**Calculated net spin moments per atom of crystals that contain cobalt**

The net spin moments per atom of 14 crystals that contain cobalt were computed with CP2K 2026.2, using PBE, and are shown in the following table. Before these calculations, all structures were relaxed with PBEsol. The mean atomic mass in the table is not a result of the calculations. It follows directly from the formula. A word of caution: some of the crystals listed here exist only on paper, and calculations of this kind do not show whether all of them can be made.

```
crystal               mean atomic mass (u)  net moment per atom (μB)
CoSi (Pmmn)                             44                      0.20
Co2PCl (P3m1)                           46                      0.49
MnCoSi (Pnma)                           47                      1.16
Mn4Al8Co2CuAu (Fmmm)                    51                      0.57
Fe14CoNi (Cmmm)                         56                      2.27
Co5Ni3SiGe3 (P3m1)                      60                      0.14
CoRuSiGe (Pmn2_1)                       65                      0.14
Co2NiPtSi2Ge2 (P4mm)                    72                      0.00
CoCuAg (P3m1)                           77                      0.55
Fe3Co2Pt (P4/mmm)                       80                      2.03
Al8Co3Ir5 (Pmmm)                        85                      0.07
TiTa2Co8W (P3m1)                        89                      0.00
Co3Ir (Cu3Au type)                      92                      1.20
Ta2Co (antifluorite)                   140                      0.29
```

For this set of crystals, the net spin moment per atom and the mean atomic mass appear to vary independently of each other. The mean net spin moment per atom is 0.09 μB for the 3 crystals that contain germanium and 0.80 μB for all others.